## Values of gap between filled and empty levels, maximum shift of a host atom and outward shift of the neighbours for a set of point defects in crystals that contain tellurium

For 11 point defects in crystals that contain tellurium, I calculated the gap between filled and empty levels, maximum shift of a host atom and outward shift of the neighbours with PBE+D3(BJ) in VASP, and the results are in the table below.

```
crystal	crystal structure	defect	gap between filled and empty levels (eV)	max. shift of a host atom (Å)	mean outward shift of neighbours (Å)
Bi2Te3	R-3m	Bi vacancy, +1% biaxial strain in the (0001) plane, cell of 34 atoms	0.0	0.14	-0.04
BiSbTe3	R3m	Sb-on-Te antisite (next to 3 Bi), cell of 35 atoms	0.0	0.14	-0.13
WMoTe2S2	P-6m2	W vacancy, −0.75% biaxial strain in the (0001) plane, cell of 23 atoms	0.0	0.10	0.04
W2TeS3	P3m1	S-on-W antisite (next to 3 S and 3 Te), cell of 24 atoms	0.0	0.12	0.07
ZrHf3Te3Se5	Pm	Zr-on-Hf antisite (site 3 of 3), cell of 24 atoms	0.0	0.03	0.02
Mo4Te2SeS5	P3m1	Se-on-S antisite (site 5 of 5), cell of 36 atoms	0.0	0.04	0.04
GaIn3Te2Se2	P3m1	In-on-Te antisite (next to 3 In), cell of 32 atoms	0.0	0.32	-0.31
BiSb3Te5Se	R3m	Bi-on-Sb antisite (site 3 of 3), cell of 30 atoms	0.1	0.07	0.05
Sb6Te8Se	Cm	Te vacancy (site 5 of 8), cell of 29 atoms	0.1	0.38	-0.17
Sb2TeSe2	R3m	Te vacancy, +3% biaxial strain in the (0001) plane, cell of 34 atoms	0.2	0.17	-0.12
Ga4Te2SeS	P3m1	S-on-Se antisite, cell of 32 atoms	0.2	0.04	-0.04
```

The largest outward shift of the neighbours belongs to the S-on-W antisite in W2TeS3 (0.07 Å), while the In-on-Te antisite in GaIn3Te2Se2 has the smallest (−0.31 Å). On the whole, the outward shift of the neighbours falls as the maximum shift of a host atom rises in this table. The S-on-W antisite in W2TeS3 doesn't follow this. Its maximum shift of a host atom is larger than that of the Zr-on-Hf antisite in ZrHf3Te3Se5 (0.12 Å against 0.03 Å), yet its outward shift of the neighbours, 0.07 Å, is larger than the 0.02 Å of the Zr-on-Hf antisite in ZrHf3Te3Se5. Taking the 4 crystals that contain sulfur, the mean outward shift of the neighbours is 0.03 Å, against −0.10 Å for the rest.